We used UPET with PET-MAD-S 1.6 to calculate the change in volume per atom and distance to the site's neighbours of 11 point defects in crystals that contain gold. The table shows what came out.

| crystal | crystal structure | defect | change in volume (%) | mean distance to neighbours (Å) |
|---|---|---|---|---|
| Li2GaAu | F-43m | 25% Pb | 5.909 | 2.8614 |
| Ag3Au3Sn2 | P-6m2 | Bi-doped, cell of 24 atoms | 1.691 | 3.0921 |
| AuPdSn8 | C222 | Bi-doped, cell of 30 atoms | 0.790 | 3.0531 |
| CsAu | CsCl type | Hg-doped, cell of 32 atoms | 0.692 | 3.8325 |
| KAu5 | P6/mmm | Sr-doped, cell of 36 atoms | -0.180 | 3.5319 |
| CuAu | P4/mmm | 12.5% Ag | -0.222 | 2.7475 |
| Cu5AuSn6 | P-3m1 | 16.7% In | -0.364 | 2.7609 |
| Zr3Au | Pm-3n | Cu-doped, cell of 32 atoms | -0.487 | 3.0560 |
| AuSn | NiAs type | 4.17% Si | -0.899 | 2.6475 |
| Cu5Au3Sn8 | P2/m | 6.25% Ga | -1.106 | 2.6949 |
| In2Au | antifluorite | Si-doped, cell of 24 atoms | -1.591 | 2.6353 |

- Hg-doped CsAu comes out with the largest distance to the site's neighbours in the table, 3.8325 Å, while Si-doped In2Au has the smallest, 2.6353 Å.
- Crystals with a larger change in volume per atom mostly also have a larger distance to the site's neighbours.
- One case that goes against this is Li2GaAu with 25% Pb compared with Sr-doped KAu5. With a change in volume per atom of 5.909 % against -0.180 %, Li2GaAu with 25% Pb has the larger change in volume per atom, but its distance to the site's neighbours of 2.8614 Å is smaller than the 3.5319 Å of Sr-doped KAu5.